This entry collects the mean nearest-neighbour distance, minimum optical phonon frequency and maximum zone-centre phonon frequency without LO shift of 10 crystals that contain bismuth. The values are results of PW91 calculations performed with SIESTA 5.4.2. The column of mean atomic mass is derived from the chemical formulae rather than from the calculations.

```json
[
  {"crystal": "TaNbBi2 (Imm2)", "mean atomic mass (u)": 172.95, "mean nearest-neighbour distance (Å)": 2.90, "min. optical phonon at Γ (cm⁻¹)": 78, "max. phonon at Γ, no LO shift (cm⁻¹)": 202.51},
  {"crystal": "Na3Bi (P6_3/mmc)", "mean atomic mass (u)": 69.49, "mean nearest-neighbour distance (Å)": 3.21, "min. optical phonon at Γ (cm⁻¹)": -52, "max. phonon at Γ, no LO shift (cm⁻¹)": 181.77},
  {"crystal": "GaInBiAs (R3m)", "mean atomic mass (u)": 117.11, "mean nearest-neighbour distance (Å)": 2.63, "min. optical phonon at Γ (cm⁻¹)": 34, "max. phonon at Γ, no LO shift (cm⁻¹)": 220.13},
  {"crystal": "LiBiTe2 (R-3m)", "mean atomic mass (u)": 117.78, "mean nearest-neighbour distance (Å)": 3.07, "min. optical phonon at Γ (cm⁻¹)": 55, "max. phonon at Γ, no LO shift (cm⁻¹)": 211.03},
  {"crystal": "AlGaBiSb (P3m1)", "mean atomic mass (u)": 106.86, "mean nearest-neighbour distance (Å)": 2.73, "min. optical phonon at Γ (cm⁻¹)": 35, "max. phonon at Γ, no LO shift (cm⁻¹)": 301.98},
  {"crystal": "AlInBi2 (Amm2)", "mean atomic mass (u)": 139.94, "mean nearest-neighbour distance (Å)": 3.09, "min. optical phonon at Γ (cm⁻¹)": 24, "max. phonon at Γ, no LO shift (cm⁻¹)": 164.24},
  {"crystal": "AlIn3BiAs3 (Amm2)", "mean atomic mass (u)": 100.65, "mean nearest-neighbour distance (Å)": 2.67, "min. optical phonon at Γ (cm⁻¹)": 19, "max. phonon at Γ, no LO shift (cm⁻¹)": 286.31},
  {"crystal": "LiBiO2 (I4_1/amd)", "mean atomic mass (u)": 61.98, "mean nearest-neighbour distance (Å)": 2.39, "min. optical phonon at Γ (cm⁻¹)": -161, "max. phonon at Γ, no LO shift (cm⁻¹)": 344.56},
  {"crystal": "Na3Bi (Fm-3m)", "mean atomic mass (u)": 69.49, "mean nearest-neighbour distance (Å)": 3.34, "min. optical phonon at Γ (cm⁻¹)": 79, "max. phonon at Γ, no LO shift (cm⁻¹)": 167.56},
  {"crystal": "Au5Bi (R32)", "mean atomic mass (u)": 198.97, "mean nearest-neighbour distance (Å)": 2.95, "min. optical phonon at Γ (cm⁻¹)": 25, "max. phonon at Γ, no LO shift (cm⁻¹)": 138.80}
]
```

The maximum zone-centre phonon frequency without LO shift generally decreases as the mean nearest-neighbour distance increases. Where the mean nearest-neighbour distance is larger, the maximum zone-centre phonon frequency without LO shift is for the most part lower. The tendency does not hold for Na3Bi (P6_3/mmc) and Au5Bi. With a mean nearest-neighbour distance of 3.21 Å, Na3Bi (P6_3/mmc) lies above Au5Bi at 2.95 Å, yet the maximum zone-centre phonon frequency without LO shift of Na3Bi (P6_3/mmc) is higher, with 181.77 cm⁻¹ against 138.80 cm⁻¹. The largest mean nearest-neighbour distance in the table belongs to Na3Bi (Fm-3m) (3.34 Å). The smallest is that of LiBiO2 (2.39 Å). Where a phonon frequency in the table carries a negative sign, the frequency is in fact imaginary. The structure is then unstable in the form considered.